### Gap between filled and empty levels and distance to the site's neighbours for a set of arsenic-doped crystals that contain nitrogen

Each row of the table is one of 13 arsenic-doped crystals that contain nitrogen, and the columns give its gap between filled and empty levels and distance to the site's neighbours. The numbers were calculated in the unnamed code with PBEsol.

```
crystal     crystal structure                      defect  gap between filled and empty levels (eV)  mean distance to neighbours (Å)
YN                  rock salt  As-doped, cell of 54 atoms                                      0.00                           2.6178
Al3Ga2InN6                 Pm  As-doped, cell of 24 atoms                                      0.00                           2.2992
InN                  wurtzite  As-doped, cell of 48 atoms                                      0.00                           1.8690
Al2GaIn3N6                 Cm  As-doped, cell of 48 atoms                                      0.06                           2.3788
GaN               zinc blende  As-doped, cell of 32 atoms                                      0.81                           2.1071
Mg2InSbN4              Pmn2_1  As-doped, cell of 32 atoms                                      1.23                           1.8267
ZnAlNO                 Pca2_1  As-doped, cell of 32 atoms                                      1.41                           2.2969
CuPN2                   I-42d  As-doped, cell of 40 atoms                                      1.68                           1.8004
MgGeN2                 Pna2_1  As-doped, cell of 32 atoms                                      1.87                           2.3698
Mg2PN3                 Cmc2_1  As-doped, cell of 36 atoms                                      2.51                           2.1668
ZnCN2                   I-42d  As-doped, cell of 32 atoms                                      2.65                           1.7932
CuBC4N4                 P-43m  As-doped, cell of 40 atoms                                      2.70                           1.6486
MgCN2                    R-3m  As-doped, cell of 64 atoms                                      2.93                           1.7162
```

As-doped Mg2InSbN4 and As-doped ZnCN2 have nearly the same distance to the site's neighbours (1.8267 Å and 1.7932 Å) but clearly different gaps between filled and empty levels: 1.23 eV and 2.65 eV. As a rule, the gap between filled and empty levels is smaller where the distance to the site's neighbours is larger. This is a tendency, not a strict law. Compare As-doped MgGeN2 with As-doped InN. Although As-doped MgGeN2 has the larger distance to the site's neighbours (2.3698 Å, against 1.8690 Å), its gap between filled and empty levels of 1.87 eV is larger than the 0.00 eV of As-doped InN. If you separate the 3 crystals that contain carbon from the others, their mean gap between filled and empty levels is 2.76 eV, against 0.96 eV for the remainder.